We calculated the density of states near the Fermi level and density of 12 crystals of space group P4/mmm with LDA in SIESTA. The table reports the results.

```
crystal   DOS within 0.2 eV of the Fermi level (states/eV per atom)  density (g/cm³)
Pt3Ir                                                          1.59             22.2
Pt3Rh                                                          1.86             19.9
InAg6Si                                                        0.27              9.9
CoNi                                                           1.12              9.7
SrAuO2                                                         0.12              9.1
Al3Rh2Ru                                                       0.26              8.3
ReWO6                                                          0.16              7.3
Al3Ni2Ru                                                       0.37              6.9
NiSi                                                           0.40              6.7
ZrVC2                                                          0.46              6.5
MnSi2                                                          0.59              4.8
CrMoO6                                                         0.46              4.1
```

At 1.86 states/eV per atom, the density of states near the Fermi level of Pt3Rh is the highest in the table. At the other end stands SrAuO2, with 0.12 states/eV per atom. In these data, the density and the density of states near the Fermi level appear unrelated. A mean density of states near the Fermi level of 0.25 states/eV per atom holds for the 3 crystals that contain oxygen. The rest have a mean of 0.77 states/eV per atom.

Measured volumes are usually slightly larger than those from LDA. Measured densities are correspondingly slightly lower.